For 10 crystals that contain palladium I calculated the density and mean nearest-neighbour distance with optB88-vdW in CP2K 2026.2. The results are in the table that follows. Unlike the calculated columns, the mean atomic mass needs nothing beyond the formula.

| crystal | structure | density (g/cm³) | mean atomic mass (u) | mean nearest-neighbour distance (Å) |
|---|---|---|---|---|
| LaGa2Pd2 | P4/nmm | 8.09 | 98 | 2.7019 |
| K2PdBr3Cl | Amm2 | 3.43 | 66 | 2.6566 |
| HfPdSn | half-Heusler | 10.29 | 135 | 2.7654 |
| TaPd3 | I4/mmm | 13.37 | 125 | 2.7780 |
| K2PdO2 | Immm | 4.40 | 43 | 2.3512 |
| PdGe | NiAs type | 8.36 | 90 | 2.6111 |
| InAuPd2Sn | P3m1 | 10.47 | 129 | 2.7282 |
| PdGe | Pnma | 8.68 | 90 | 2.5339 |
| PdSe2 | Pbca | 6.99 | 88 | 2.5262 |
| TiPd | CsCl type | 8.03 | 77 | 2.7468 |

The mean nearest-neighbour distance ranges from 2.3512 Å for K2PdO2 to 2.7780 Å for TaPd3. Sorting the table by mean atomic mass puts most crystals in a similar order by mean nearest-neighbour distance, so a higher mean atomic mass usually means a larger mean nearest-neighbour distance. One exception is PdGe (NiAs type): its mean atomic mass is higher than that of TiPd (90 u against 77 u), yet its mean nearest-neighbour distance is smaller (2.6111 Å against 2.7468 Å).